### Worked example: elastic constant C33, elastic constant C44 and minimum direct gap of crystals of two elements

Using the unnamed code at the r2SCAN+rVV10 level, we computed the elastic constant C33, elastic constant C44 and minimum direct gap of 10 crystals of two elements. The table collects these results.

```
crystal  structure  C33 (GPa)  C44 (GPa)  minimum direct gap (eV)
Sc2O3         R-3c      265.9      93.75                      4.9
In2O3          R-3      176.7      52.38                      1.8
ZrS2     CdI2 type       37.0      10.07                      1.8
GaN          P-6m2       36.6      19.69                      2.1
ZnCl2         R-3m       28.2       6.55                      5.0
CdCl2         R-3m       24.3       7.35                      4.3
CdI2          R-3m       22.5       5.79                      2.9
PbI2          P3m1       19.1       6.32                      2.6
PbBr2         P3m1       17.8       7.30                      2.9
PbCl2         P3m1       15.4       9.65                      3.4
```

No crystal in the table exceeds Sc2O3 in elastic constant C44 (93.75 GPa), and none falls below CdI2 (5.79 GPa). Compare the elastic constant C33 with the elastic constant C44: where one is higher, the other is usually higher too. The tendency does not hold for ZnCl2 and PbCl2. The elastic constant C33 of ZnCl2 is higher, 28.2 GPa against 15.4 GPa, but its elastic constant C44, 6.55 GPa, is lower than that of PbCl2, 9.65 GPa. Another case that goes against the trend involves CdI2 and PbBr2. Although the elastic constant C33 of CdI2 (22.5 GPa) is higher than that of PbBr2 (17.8 GPa), the elastic constant C44 of CdI2 (5.79 GPa) is lower than that of PbBr2 (7.30 GPa).